We calculate the band gap and mean nearest-neighbour distance of 13 crystals that contain sulfur with PBE, using VASP 6.6.1, and collect the results in the table below. The mean atomic mass is fixed by the formula and needs no calculation.

| crystal | structure | mean atomic mass (u) | band gap (eV) | mean nearest-neighbour distance (Å) |
|---|---|---|---|---|
| Mg3Cd5SeS7 | R3m | 58.6 | 1.370 | 2.5196 |
| MoSO | Cmmm | 48.0 | 0.000 | 2.1357 |
| AgPS3 | C2/m | 47.0 | 1.308 | 2.1577 |
| Nb2AlCoS2 | Pm | 56.0 | 0.000 | 2.3463 |
| CdSn4Te4S | R3m | 113.0 | 0.159 | 3.0773 |
| Zn2HgSeS2 | P3m1 | 79.1 | 0.000 | 2.4413 |
| NaSmS2 | P4/mmm | 59.4 | 0.000 | 2.7921 |
| ZrHfNb2S8 | C2/m | 59.3 | 0.000 | 2.5005 |
| AlAgS2 | I-42d | 49.7 | 1.881 | 2.3512 |
| Ba6Sr6Pb4S3O | Fmm2 | 114.5 | 0.000 | 3.0421 |
| ZnAl2S4 | spinel | 35.4 | 2.493 | 2.3744 |
| CdHgS2 | C2 | 94.3 | 0.773 | 2.4597 |
| NdHS | P4/nmm | 59.1 | 0.000 | 2.5474 |

The data show a broad trend in which the mean atomic mass is higher where the mean nearest-neighbour distance is larger. Compared with Zn2HgSeS2, Mg3Cd5SeS7 has a larger mean nearest-neighbour distance (2.5196 Å against 2.4413 Å) but a lower mean atomic mass (58.6 u against 79.1 u), contrary to the trend. The mean nearest-neighbour distance ranges from 2.1357 Å for MoSO to 3.0773 Å for CdSn4Te4S.

Compared with measurement, band gaps from PBE are usually too small.